### Density of states near the Fermi level, substitution energy, change in volume per atom and distance to the site's neighbours for a set of niobium-doped crystals

The data set covers 13 niobium-doped crystals. For each of them it gives the density of states near the Fermi level, substitution energy, change in volume per atom and distance to the site's neighbours, calculated with PBEsol using the unnamed code.

```
crystal	crystal structure	defect	DOS within 0.4 eV of the Fermi level (states/eV per atom)	substitution energy (eV)	change in volume (%)	mean distance to neighbours (Å)
ZrHfH4	Imma	Nb-doped, cell of 24 atoms	0.3	1.22	-1.7	1.985
MoN	P6_3mc	Nb-doped, cell of 32 atoms	0.4	-1.19	0.4	2.182
Ti3Ta3Al2C4	P3m1	Nb-doped, cell of 48 atoms	0.3	0.46	0.2	2.125
VO2	Pnma	Nb-doped, cell of 24 atoms	0.5	-0.71	3.2	1.993
TiCo3	Cu3Au type	Nb-doped, cell of 32 atoms	1.3	0.32	0.6	2.520
TiTaCN	R3m	Nb-doped, cell of 28 atoms	0.3	0.04	0.0	2.204
VPt3	Cu3Au type	Nb-doped, cell of 32 atoms	1.0	-0.54	0.9	2.755
HfZn2	cubic Laves	Nb-doped, cell of 24 atoms	0.9	0.24	-1.1	2.998
ZrB2	P6/mmm	Nb-doped, cell of 24 atoms	0.1	0.84	-1.4	2.497
TiNiSi2	Pmmm	Nb-doped, cell of 32 atoms	0.5	0.61	0.7	2.662
ReO3	P6_322	Nb-doped, +1.5% biaxial strain in the (0001) plane, cell of 24 atoms	0.3	-2.98	1.4	1.972
Co3Mo	P6_3/mmc	Nb-doped, cell of 24 atoms	0.9	-0.53	0.7	2.543
ZrHf3Mo2N6	R3	Nb-doped, cell of 48 atoms	0.4	0.36	-0.6	2.260
```

Of all entries, Nb-doped ZrHfH4 has the highest substitution energy (1.22 eV) and Nb-doped ReO3 the lowest (-2.98 eV). As a tendency, substitution energy drops as change in volume per atom grows. Entries with a larger change in volume per atom generally show a lower substitution energy. Against this tendency, Nb-doped TiNiSi2 has a larger change in volume per atom than Nb-doped TiTaCN (0.7 % against 0.0 %) but a higher substitution energy (0.61 eV against 0.04 eV). For the crystals that contain zirconium, 3 in number, the mean substitution energy is 0.81 eV. The rest come to -0.43 eV.

The defects are neutral, and their energies are for atoms exchanged with the pure elements.